Data set: densities of states near the Fermi level of crystals of two elements

We calculate the densities of states near the Fermi level of 12 crystals of two elements with r2SCAN, running VASP, and collect the results in this table. Before these calculations, we relax all crystal structures with PBE. The mean atomic mass column needs only the formula of each crystal, not a calculation.

```
crystal   structure  mean atomic mass (u)  DOS within 0.2 eV of the Fermi level (states/eV per atom)
In3Pd2        P-3m1                   111                                                        0.3
MnCo7          Cmm2                    58                                                        0.9
Co7Pd3         P3m1                    73                                                        0.7
Ti3Pt         Pm-3n                    85                                                        1.2
ScAs      rock salt                    60                                                        0.1
Co3Pd2       I4/mmm                    78                                                        0.8
FeCo3    Cu3Au type                    58                                                        0.6
TiS            R-3m                    40                                                        0.8
OsB2           Pmmn                    71                                                        0.2
NiGe         P6/mmm                    66                                                        0.6
Al3Ni2         R-3m                    40                                                        0.6
FeNi3          C2/m                    58                                                        1.0
```

The table's highest density of states near the Fermi level belongs to Ti3Pt (1.2 states/eV per atom), its lowest to ScAs (0.1 states/eV per atom). We see no clear link between the density of states near the Fermi level and the mean atomic mass across this table.